We calculated the maximum gap near the Fermi level and maximum atomic spin moment of 15 point defects in crystals that contain oxygen with PBE+D3(BJ). The calculations used CP2K. The table gives the results. The structures come from an earlier relaxation with PBE.

| crystal | crystal structure | defect | max. gap near the Fermi level (eV) | max. spin moment of an atom (μB) |
|---|---|---|---|---|
| ZnO | wurtzite | N-doped, cell of 36 atoms | 0.5 | 0.43 |
| ZnIn4CdO8 | F-43m | Zn-on-In antisite, cell of 28 atoms | 0.7 | 0.16 |
| ZnIn2O4 | spinel | Zn-on-In antisite, cell of 28 atoms | 0.8 | 0.14 |
| GeSnO4 | Cmmm | F interstitial, cell of 25 atoms | 0.9 | 0.76 |
| Ba2TeO | C2/m | Te vacancy, +0.75% biaxial strain in the (11-20) plane, cell of 35 atoms | 1.0 | 0.00 |
| In2Ge2O7 | C2/m | Pb-doped, cell of 33 atoms | 1.1 | 0.29 |
| LaCuO2 | R-3m | La-on-Cu antisite, cell of 32 atoms | 1.6 | 0.00 |
| ZnGeO3 | R-3 | 25% Ga | 2.0 | 0.15 |
| LuBO3 | R-3c | Ge-doped, cell of 30 atoms | 2.2 | 0.60 |
| SnO2 | – | 8.33% In, sheet | 2.4 | 0.16 |
| Al2SiO5 | Pnnm | Sn-doped, cell of 32 atoms | 2.5 | 0.71 |
| Al2GaInO6 | R3 | Zn-doped, cell of 40 atoms | 2.6 | 0.15 |
| Si2N2O | Cmc2_1 | Bi-doped, cell of 30 atoms | 2.8 | 0.28 |
| MgO | P6_3/mmc | Mg vacancy, cell of 31 atoms | 3.3 | 0.41 |
| Si2GeO6 | C2 | 25% Al | 4.1 | 0.27 |

We find no clear link between maximum gap near the Fermi level and maximum atomic spin moment in these crystals.